Each row of the table belongs to one of 11 crystals of the Cu3Au type and gives elastic constant C11, Fermi velocity and elastic constant C12, calculated with PBEsol in the unnamed code.

```
crystal  C11 (GPa)  mean Fermi velocity (×10⁵ m/s)  C12 (GPa)
FeCu3        184.4                             1.3     157.63
TiNi3        323.5                             2.0     162.90
Ni3Pd        303.1                             2.6     177.05
Ir3Si        475.2                             3.0     257.75
FePd3        265.0                             3.0     167.27
AgRu3        386.6                             3.5     202.41
Rh3Mo        477.5                             3.9     216.12
MnZn3        154.1                             4.6      76.95
Be3Ni        189.4                             8.3     144.80
Cd3Cu        103.3                            12.1      71.34
Cd3Pd        122.4                            12.2      93.49
```

Of the crystals in the table, Rh3Mo has the highest elastic constant C11, 477.5 GPa, and Cd3Cu the lowest elastic constant C11, 103.3 GPa. A tendency is clear: where the elastic constant C11 is higher, the elastic constant C12 is mostly higher too. TiNi3 runs against this: its elastic constant C11 is higher than that of Ni3Pd (323.5 GPa against 303.1 GPa), yet its elastic constant C12, 162.90 GPa, is lower than the 177.05 GPa of Ni3Pd.